# Crystals of four elements compared by maximum zone-centre phonon frequency without LO shift and mean nearest-neighbour distance

Collected below are 11 crystals of four elements and their maximum zone-centre phonon frequency without LO shift and mean nearest-neighbour distance, each value the result of a SevenNet-0 calculation in SevenNet.

```
crystal      structure  max. phonon at Γ, no LO shift (cm⁻¹)  mean nearest-neighbour distance (Å)
Rb2BaSrBr6      P2_1/c                                   131                                 3.19
KGeI2Br         P4/mmm                                    64                                 3.09
Ti2PdRuGe4          Pm                                   260                                 2.58
Mg2Cd3SeS4         R3m                                   335                                 2.52
ZrVNiSi2         I-4m2                                   477                                 2.47
HfNbCN          P4/mmm                                   449                                 2.25
Zr3Hf2Ti2N7       C2/m                                   562                                 2.20
RuSnPb2O6       P4/mmm                                   721                                 2.19
HfTi2Nb2N5         R3m                                   552                                 2.17
MgCd2SnO4         P3m1                                   503                                 2.15
VPb2SbO6          Pmm2                                   582                                 2.11
```

Rb2BaSrBr6 tops the list for mean nearest-neighbour distance with 3.19 Å, while VPb2SbO6 comes last with 2.11 Å. Where the mean nearest-neighbour distance is larger, the maximum zone-centre phonon frequency without LO shift is mostly lower. Not every pair fits. With a mean nearest-neighbour distance of 2.20 Å, Zr3Hf2Ti2N7 is ahead of MgCd2SnO4 at 2.15 Å, but its maximum zone-centre phonon frequency without LO shift of 562 cm⁻¹ is higher than the 503 cm⁻¹ of MgCd2SnO4.